Table of work function and density of states near the Fermi level for films with (110) faces

I calculated the work function and density of states near the Fermi level of 15 films with (110) faces with PBEsol, using CP2K, and collected the results in the following table. Before these calculations, all structures had been relaxed with r2SCAN.

```
crystal         crystal structure    film  work function (eV)  DOS within 0.2 eV of the Fermi level (states/eV per atom)
NiPdSi2(110)                 Pmm2  11.4 Å                4.92                                                       0.24
ZrTi2CN2(110)              I4/mmm   8.8 Å                3.20                                                       0.29
Cd(110)                    I4/mmm  13.6 Å                3.99                                                       0.30
Al3NiCuPt(110)               P4mm   8.4 Å                4.76                                                       0.34
LiPd2Ge(110)              Heusler   8.5 Å                4.33                                                       0.39
TaC(110)              zinc blende  10.2 Å                4.10                                                       0.40
WSi2(110)                  I4/mmm   9.1 Å                4.45                                                       0.48
Hf2Ni3Si4(110)               Cmce   7.2 Å                4.60                                                       0.48
Al2NiRh(110)               P4/mmm   4.1 Å                4.97                                                       0.55
Zr5Te4(110)                  I4/m  22.8 Å                3.76                                                       0.59
Mo6C5(110)                   C2/m   4.4 Å                4.08                                                       0.79
TiAlCoCu(110)                Pmm2   6.5 Å                4.49                                                       0.94
TaW(110)                     Cmme   9.2 Å                4.19                                                       0.99
Ti2TaBi(110)               P4/mmm   7.4 Å                4.37                                                       1.21
Pt5Rh(110)                 P4/mmm   5.8 Å                5.76                                                       1.86
```

No clear relation between work function and density of states near the Fermi level could be seen in this table. The highest density of states near the Fermi level in the table was found for Pt5Rh(110), at 1.86 states/eV per atom, while the lowest density of states near the Fermi level was that of NiPdSi2(110), at 0.24 states/eV per atom.